This table reports calculated band gap, mean nearest-neighbour distance and surface energy for 9 films that contain lead. The calculations used PBEsol in CP2K.

| crystal | crystal structure | film | band gap (eV) | mean nearest-neighbour distance (Å) | surface energy (J/m²) |
|---|---|---|---|---|---|
| CdPbSe2(10-10) | P6_3mc | 11.0 Å | 1.2 | 2.71 | 0.2 |
| PbTe(001) | rock salt | 6.6 Å | 1.0 | 3.03 | 0.2 |
| Pb4TeSe2S(100) | C2/m | 14.2 Å | 1.0 | 2.88 | 0.5 |
| SnPbTeS(100) | Pmmn | 8.7 Å | 0.4 | 2.78 | 0.3 |
| SnPbSeS(11-20) | R3m | 6.4 Å | 0.3 | 2.67 | 0.5 |
| PbS(110) | rock salt | 6.4 Å | 0.0 | 2.90 | 0.7 |
| RhPb(10-10) | P6/mmm | 16.4 Å | 0.0 | 2.78 | 1.2 |
| Y2Pd2Pb(100) | P4/mbm | 11.6 Å | 0.0 | 2.84 | 1.3 |
| CdPbTe2(11-20) | R-3m | 6.6 Å | 0.0 | 2.94 | 0.5 |

A mean surface energy of 0.4 J/m² is found for the 4 crystals that contain tellurium, against 0.8 J/m² for the rest. Across the table, surface energy and band gap tend to run in opposite directions: crystals with a higher surface energy mostly have a smaller band gap. Comparing Pb4TeSe2S(100) with SnPbTeS(100) gives a counterexample. The surface energy of Pb4TeSe2S(100) (0.5 J/m²) exceeds that of SnPbTeS(100) (0.3 J/m²), while the band gap of Pb4TeSe2S(100) (1.0 eV) is larger than that of SnPbTeS(100) (0.4 eV).